Calculated density and volume per atom for crystals of space group R3m

This page collects 11 crystals of space group R3m together with their density and volume per atom, which we calculated with SevenNet-0+D3(BJ) using SevenNet 0.13.0. The mean atomic mass is not a result of the calculations but follows directly from the chemical formula.

```
crystal    mean atomic mass (u)  density (g/cm³)  volume per atom (Å³)
InSe                         97            5.405                 29.77
BiSbTeSe2                   123            7.083                 28.90
Bi2Se3                      131            7.658                 28.40
Zn5Te3Se2                    87            5.562                 25.91
AgGaS2                       60            5.353                 18.75
RbNbO3                       45            5.408                 13.90
KNbO3                        36            4.479                 13.35
CaHfO2F2                     48            6.528                 12.23
ScAlN2                       25            3.397                 12.21
ZnSnO3                       46            6.410                 12.02
Si7SnC8                      26            3.893                 10.97
```

Looking at the volume per atom, the values span from 10.97 Å³ for Si7SnC8 to 29.77 Å³ for InSe. As a rule of thumb for this table, a larger volume per atom goes along with a higher mean atomic mass, though not in every case. The tendency does not hold for InSe and Bi2Se3. Although the volume per atom of InSe is larger (29.77 Å³ against 28.40 Å³), its mean atomic mass is lower than that of Bi2Se3 (97 u against 131 u). If we separate out the 4 crystals that contain selenium, their mean volume per atom is 28.24 Å³, against 13.35 Å³ for the remainder of the table.